Elastic constant C12 and elastic constant C13 across crystals that contain cadmium

Below are the elastic constant C12 and elastic constant C13 of 18 crystals that contain cadmium. None of these numbers are measured. They come from MACE-MPA-0 calculations done in MACE.

| crystal | structure | C12 (GPa) | C13 (GPa) |
|---|---|---|---|
| Mg2CdP2 | P-4m2 | 30.60 | 38.26 |
| LiCdPO4 | I-4 | 38.78 | 45.96 |
| CaCdO2 | P4/mmm | 66.62 | 65.95 |
| BaAlCdSi2 | P3m1 | 25.89 | 30.62 |
| MnCdS2 | R-3m | 53.72 | 55.40 |
| CaCd2PbO4 | P4/mmm | 128.20 | 12.22 |
| La2TlCdAg4 | P4/mmm | 41.12 | 46.48 |
| Zn3CdO4 | R3m | 83.52 | 79.63 |
| Mg2Zn2CdSe5 | R3m | 35.09 | 29.32 |
| MgCdO2 | R3m | 64.34 | 65.16 |
| CdAs2O6 | P-31m | 129.26 | 63.30 |
| GaCd2AgSe4 | I-42m | 37.53 | 36.48 |
| CdSe | wurtzite | 33.33 | 25.84 |
| Mg6CdS7 | R-3m | 43.59 | 40.97 |
| Mn2CdSnO6 | R3 | 154.10 | 104.73 |
| LaCd2SbO6 | R-3 | 104.47 | 81.58 |
| CdSnO3 | R32 | 132.65 | 90.05 |
| In2Cd3O6 | R3m | 110.25 | 80.68 |

The elastic constant C13 is highest for Mn2CdSnO6, with 104.73 GPa, and lowest for CaCd2PbO4, with 12.22 GPa. Crystals with a higher elastic constant C13 tend to have a higher elastic constant C12 as well, though this is a tendency rather than a strict rule. An example that does not fit is La2TlCdAg4 against CaCd2PbO4: 46.48 GPa against 12.22 GPa in elastic constant C13, but 41.12 GPa against 128.20 GPa in elastic constant C12, so the elastic constant C12 of La2TlCdAg4 is lower. The 10 crystals that contain oxygen have a mean elastic constant C13 of 68.93 GPa, while the rest average 37.92 GPa.